Crystals with the rutile structure: minimum direct gap, lattice parameter c, maximum zone-centre phonon frequency without LO shift and mean nearest-neighbour distance

Consider 6 crystals with the rutile structure. For each of them, minimum direct gap, lattice parameter c, maximum zone-centre phonon frequency without LO shift and mean nearest-neighbour distance were calculated with LDA, using Quantum ESPRESSO, and the results are collected in the table.

```
crystal  minimum direct gap (eV)  c (Å)  max. phonon at Γ, no LO shift (cm⁻¹)  mean nearest-neighbour distance (Å)
BeH2                        4.27  2.283                                1770.8                               1.5532
SnO2                        1.15  3.194                                 754.8                               2.0460
MgF2                        7.06  3.015                                 525.2                               1.9518
MgH2                        4.37  2.974                                1503.9                               1.9049
MgC2                        2.65  4.840                                1979.5                               1.5381
HfO2                        3.90  3.183                                 811.3                               2.0618
```

As a rule, though not without exceptions, a larger mean nearest-neighbour distance goes with a lower maximum zone-centre phonon frequency without LO shift in this table. HfO2 runs against this trend. Its mean nearest-neighbour distance is larger than that of MgF2 (2.0618 Å against 1.9518 Å), yet its maximum zone-centre phonon frequency without LO shift is higher (811.3 cm⁻¹ against 525.2 cm⁻¹). The maximum zone-centre phonon frequency without LO shift ranges from 525.2 cm⁻¹ for MgF2 up to 1979.5 cm⁻¹ for MgC2.